Minimum direct gap, electron affinity and ionisation energy of single layers

Table 1 lists the minimum direct gap, electron affinity and ionisation energy of 11 single layers. I calculated all values with HSE06@PBE in GPAW. I took the crystal structures from earlier relaxations performed with r2SCAN+rVV10.

```
crystal     minimum direct gap (eV)  electron affinity (eV)  ionisation energy (eV)
BN                            6.170                     1.0                    6.62
SnPHO3                        5.225                     1.7                    6.84
TlF                           4.561                     2.1                    6.56
NbSn2BiO6                     4.155                     2.1                    6.05
PbBr2                         4.026                     3.9                    7.56
SnPbO2                        3.597                     1.9                    5.29
GeO                           3.382                     3.0                    6.35
MgSnP2S6                      3.143                     3.5                    6.07
Sn2SeS                        2.036                     3.1                    4.84
GeSnSb4Te8                    1.003                     4.0                    4.82
Ge2Sb2S5                      0.969                     4.7                    5.68
```

I find the highest ionisation energy for PbBr2 (7.56 eV) and the lowest ionisation energy for GeSnSb4Te8 (4.82 eV). On the whole, the minimum direct gap rises with the ionisation energy: where the ionisation energy is higher, the minimum direct gap is mostly larger too.

This does not hold for PbBr2 and BN. Although PbBr2 has the higher ionisation energy (7.56 eV against 6.62 eV), its minimum direct gap (4.026 eV) is smaller than that of BN (6.170 eV). The 6 crystals that contain tin have a mean ionisation energy of 5.65 eV, compared with 6.55 eV for the remaining ones.